Table of outward shift of the neighbours and maximum shift of a host atom: zirconium vacancies

UPET calculations with PET-OMat-S gave the outward shift of the neighbours and maximum shift of a host atom of the 9 zirconium vacancies set out in the table.

```
crystal      crystal structure                                                                               defect  mean outward shift of neighbours (Å)  max. shift of a host atom (Å)
SrZrN2                    R-3m                                                         Zr vacancy, cell of 27 atoms                                 0.305                           0.32
ZrTiNbN3                  Imm2                                                         Zr vacancy, cell of 29 atoms                                 0.042                           0.23
ZrTaCu                    I4mm                                                         Zr vacancy, cell of 26 atoms                                -0.058                           0.22
ZrSi2                     Fddd                                                         Zr vacancy, cell of 35 atoms                                -0.033                           0.17
ZrTiSi2                 Pmc2_1                                                         Zr vacancy, cell of 31 atoms                                -0.117                           0.17
ZrTiWSi6                    P2                                                         Zr vacancy, cell of 35 atoms                                -0.106                           0.16
YZr2Hf                    P3m1                                           Zr vacancy (site 2 of 6), cell of 47 atoms                                -0.038                           0.15
Zr4Co4BiSb3              P-43m                                           Zr vacancy (site 1 of 2), cell of 23 atoms                                 0.042                           0.10
Zr4CN3                  P4/mmm  Zr vacancy (site 3 of 3), +2.4% biaxial strain in the (001) plane, cell of 31 atoms                                 0.089                           0.10
```

As far as this table goes, knowing the maximum shift of a host atom of a crystal tells one little about its outward shift of the neighbours. Mean outward shift of the neighbours: 0.145 Å for the 3 crystals that contain nitrogen, -0.052 Å for all the others.